Table of calculated mean nearest-neighbour distance, density and formation energy: crystals of space group Pa-3 that contain selenium

Using Quantum ESPRESSO with PBEsol, we calculated the mean nearest-neighbour distance, density and formation energy of 7 crystals of space group Pa-3 that contain selenium. The table summarizes the values.

```
crystal,mean nearest-neighbour distance (Å),density (g/cm³),formation energy (eV/atom)
SnSe2O6,1.76,4.4,-1.0882
ZnSe2,2.46,6.1,-0.3366
CdSe2,2.52,6.2,-0.3168
MnSe2,2.40,7.3,-0.3633
PdSe2,2.49,7.5,-0.2937
FeSe2,2.36,7.7,-0.4429
RuSe2,2.46,8.3,-0.4906
```

Of the crystals in the table, CdSe2 has the largest mean nearest-neighbour distance, at 2.52 Å, and SnSe2O6 has the smallest, at 1.76 Å. In most cases, a larger mean nearest-neighbour distance goes together with a higher formation energy. Compare RuSe2 and MnSe2: the mean nearest-neighbour distance is larger for RuSe2 (2.46 Å as opposed to 2.40 Å), yet the formation energy of RuSe2 is lower, at −0.4906 eV/atom against −0.3633 eV/atom.